Crystals of space group I-4m2 that contain sulfur and their volume per atom and band gap

The table below lists the volume per atom and band gap of 17 crystals of space group I-4m2 that contain sulfur, as calculated with PBE in the unnamed code.

```
crystal	volume per atom (Å³)	band gap (eV)
Mg2ZnS3	22.1	2.8
Mg2CdS3	24.0	2.4
MgCd2S3	25.0	1.7
BeCd2S3	21.6	1.6
Zn5Se2S3	21.5	1.5
Zn2CdS3	22.0	1.5
Zn5Se3S2	22.1	1.4
Zn2Cd3S5	23.5	1.3
ZnCd2S3	23.9	1.2
MnS	20.6	1.1
Zn3S2O	17.2	1.1
Cd5Se2S3	27.5	0.8
Cd3Se2S	28.4	0.6
CdS	24.6	0.6
Cd2HgS3	26.3	0.5
Be3S5	17.4	0.4
Zr3S2	21.7	0.0
```

Within this set, the volume per atom does not follow the band gap in any recognizable way. The volume per atom ranges from 17.2 Å³ for Zn3S2O to 28.4 Å³ for Cd3Se2S. Those 10 crystals in the table that contain cadmium average 24.7 Å³ in volume per atom, while the others average 20.4 Å³. With PBE, volumes typically come out slightly larger than measured, which makes the densities slightly too low.